Films with (110) faces that contain antimony: electron affinity, mean nearest-neighbour distance, band gap and ionisation energy

10 films with (110) faces that contain antimony listed. Their electron affinity, mean nearest-neighbour distance, band gap and ionisation energy were calculated with r2SCAN, run in VASP.

| crystal | crystal structure | film | electron affinity (eV) | mean nearest-neighbour distance (Å) | band gap (eV) | ionisation energy (eV) |
|---|---|---|---|---|---|---|
| YPtSb(110) | half-Heusler | 4.6 Å | 3.2 | 2.682 | 0.23 | 3.47 |
| ZrCoSb(110) | half-Heusler | 4.3 Å | 3.6 | 2.393 | 0.27 | 3.89 |
| ScNiSb(110) | half-Heusler | 12.8 Å | 3.7 | 2.565 | 0.20 | 3.89 |
| InSb(110) | zinc blende | 4.6 Å | 3.7 | 2.793 | 1.30 | 5.01 |
| BSb(110) | zinc blende | 3.7 Å | 4.1 | 2.194 | 0.96 | 5.03 |
| Al2SbAs(110) | – | 9 Å, As at the surface | 4.1 | 2.519 | 1.17 | 5.23 |
| AlSb(110) | – | 9 Å, Sb at the surface | 4.1 | 2.658 | 1.03 | 5.12 |
| Al2SbP(110) | – | 9 Å, P at the surface | 4.2 | 2.446 | 1.05 | 5.26 |
| Al3SbAs2(110) | – | 12 Å, Sb at the surface | 4.2 | 2.463 | 0.72 | 4.95 |
| GaSb(110) | zinc blende | 6.5 Å | 4.6 | 2.650 | 0.25 | 4.80 |

In this table, electron affinity does not track mean nearest-neighbour distance in any visible way. Largest value of mean nearest-neighbour distance is for InSb(110) (2.793 Å). Smallest is for BSb(110) (2.194 Å).